Below are 9 point defects in crystals that contain chlorine. For each one, VASP 6.6.1 calculations at the PBEsol level give the change in volume per atom, distance to the site's neighbours and maximum gap near the Fermi level shown.

| crystal | crystal structure | defect | change in volume (%) | mean distance to neighbours (Å) | max. gap near the Fermi level (eV) |
|---|---|---|---|---|---|
| K4Na4AsPCl2 | Pm | Te-doped, cell of 24 atoms | 2.309 | 3.354 | 0.29 |
| Cu4BrCl3 | P3m1 | 6.25% Mg | 2.446 | 2.505 | 0.40 |
| LaTeCl | P4/nmm | 12.5% Ba | 1.673 | 3.280 | 0.62 |
| Mg2AsCl | P3m1 | 25% Se, −1.2% biaxial strain in the (0001) plane | 2.012 | 2.505 | 1.13 |
| TlCl | Cmcm | 12.5% Pb, −0.5% biaxial strain in the (100) plane | -0.505 | 3.200 | 2.00 |
| CaCl2 | Pnnm | 25% S | -2.687 | 2.783 | 3.34 |
| K6BrCl5 | C2/m | 20% S | 1.101 | 3.206 | 3.45 |
| Li3ClO | Pm-3m | N-doped, cell of 40 atoms | 1.381 | 1.981 | 3.71 |
| BaClF | P4/nmm | Se-doped, cell of 24 atoms | 1.359 | 3.284 | 3.72 |

The maximum gap near the Fermi level is largest for Se-doped BaClF, at 3.72 eV, and smallest for Te-doped K4Na4AsPCl2, at 0.29 eV. As the maximum gap near the Fermi level rises, the change in volume per atom tends to fall. The tendency breaks for N-doped Li3ClO and TlCl with 12.5% Pb. With 3.71 eV against 2.00 eV, the maximum gap near the Fermi level of N-doped Li3ClO is larger, yet its change in volume per atom (1.381 %) is larger than that of TlCl with 12.5% Pb (-0.505 %).